# Density of states near the Fermi level and defect formation energy for a set of point defects in crystals that contain iridium

Using r2SCAN in VASP 6.6.1, we obtained the density of states near the Fermi level and defect formation energy of 8 point defects in crystals that contain iridium. The table shows them.

| crystal | crystal structure | defect | DOS within 0.4 eV of the Fermi level (states/eV per atom) | defect formation energy (eV) |
|---|---|---|---|---|
| IrWO4 | I4_1md | Ir vacancy, cell of 23 atoms | 0.22 | −1.77 |
| Ir4SiGe3 | R3 | Si-on-Ge antisite, cell of 32 atoms | 0.17 | −0.89 |
| Zr2PtIr3Si4 | P-4m2 | Pt-on-Ir antisite (5-fold site), cell of 30 atoms | 0.35 | −0.05 |
| Sr3Ir2O7 | Ccce | H interstitial, cell of 49 atoms | 0.44 | 0.18 |
| Al2CuIr | Cmme | Cu vacancy, cell of 31 atoms | 0.08 | 0.72 |
| Al4CuIr | R-3m | Cu vacancy, cell of 23 atoms | 0.35 | 1.46 |
| TaIr3 | Cu3Au type | Ta vacancy, cell of 31 atoms | 0.60 | 2.33 |
| Pd2PtIrSi4 | Pm | Ir vacancy, cell of 31 atoms | 0.21 | 2.59 |

The highest density of states near the Fermi level in the table belongs to the Ta vacancy in TaIr3 (0.60 states/eV per atom). The lowest density of states near the Fermi level belongs to the Cu vacancy in Al2CuIr (0.08 states/eV per atom). No clear trend connects the density of states near the Fermi level with the defect formation energy in this set. The energies are for neutral defects. Atoms are taken from or given to the pure elements.